# Calculated mean nearest-neighbour distance and formation energy of crystals of space group Pm that contain tin

For 18 crystals of space group Pm that contain tin, the mean nearest-neighbour distance and formation energy were calculated with MACE-MPA-0. The calculations were performed with MACE, and the results are collected in the table. The mean atomic mass is not a calculated quantity. It follows directly from the chemical formula. Calculations of this kind do not show whether all of these crystals can be made, and some of them exist only on paper.

| crystal | mean nearest-neighbour distance (Å) | formation energy (eV/atom) | mean atomic mass (u) |
|---|---|---|---|
| Si2SnN4 | 1.78 | -0.61 | 33.0 |
| ZrSi4Sn3S2O14 | 1.75 | -2.15 | 35.3 |
| Mg3ZnSn2O8 | 2.04 | -2.19 | 36.0 |
| Si6SnC | 2.17 | 0.18 | 37.4 |
| Si7Sn | 2.40 | 0.06 | 39.4 |
| MgSnO2 | 2.05 | -1.94 | 43.8 |
| Si6GeSn | 2.40 | 0.07 | 45.0 |
| SiGeSn4N8 | 1.90 | -0.02 | 49.1 |
| Si4Ge3Sn4C5 | 2.08 | 0.42 | 54.1 |
| ZnCdSn2O4 | 2.11 | -1.29 | 59.9 |
| BaTiSnPbO6 | 2.11 | -2.39 | 60.7 |
| Si5Ge5Sn2 | 2.44 | 0.08 | 61.7 |
| Si5Sn3 | 2.46 | 0.12 | 62.1 |
| Zr2SnPb3O9 | 2.12 | -2.24 | 71.1 |
| Ni3Cu3Sn2 | 2.57 | -0.10 | 75.5 |
| NiCuAgSn | 2.70 | 0.04 | 87.2 |
| CuAg2AuPd2Sn2 | 2.83 | -0.18 | 115.8 |
| GeSnBiSb3Te8 | 3.00 | -0.07 | 127.6 |

The mean atomic masses and mean nearest-neighbour distances in the table are broadly correlated: crystals with a higher mean atomic mass mostly show a larger mean nearest-neighbour distance. Counter to this tendency, the mean nearest-neighbour distance of SiGeSn4N8 (1.90 Å) is smaller than that of Si6SnC (2.17 Å), even though the mean atomic mass of SiGeSn4N8 is higher (49.1 u vs 37.4 u). The mean nearest-neighbour distance is largest for GeSnBiSb3Te8 (3.00 Å) and smallest for ZrSi4Sn3S2O14 (1.75 Å).